Mean nearest-neighbour distance and band gap of crystals that contain silicon

We calculated the mean nearest-neighbour distance and band gap of 9 crystals that contain silicon with PBE+D3(BJ), using CP2K. The results are given in the table.

| crystal | mean nearest-neighbour distance (Å) | band gap (eV) |
|---|---|---|
| SiGeO4 (P1) | 1.676 | 4.00 |
| SiGe5Sn2 (Pm) | 2.504 | 0.00 |
| Si2Sn (Cm) | 2.425 | 0.24 |
| Si4GeC3 (P-4m2) | 1.952 | 0.00 |
| SiGeO4 (I4_1md) | 1.796 | 2.59 |
| MgSiN2 (Pna2_1) | 1.828 | 4.09 |
| SiGe3O8 (Immm) | 1.843 | 1.77 |
| Si5GeSnC5 (Pm) | 1.953 | 0.00 |
| MgSiAsP (R3m) | 2.353 | 0.00 |

Where the mean nearest-neighbour distance is larger, the band gap is usually smaller. For Si2Sn and Si4GeC3 the order is not as expected. Si2Sn has a larger mean nearest-neighbour distance (2.425 Å against 1.952 Å) and a larger band gap (0.24 eV against 0.00 eV).

The mean band gap is 2.79 eV over the 3 crystals that contain oxygen and 0.72 eV over the remaining ones. Although MgSiN2 and SiGe3O8 have similar mean nearest-neighbour distances, 1.828 Å and 1.843 Å, their band gaps of 4.09 eV and 1.77 eV are clearly different.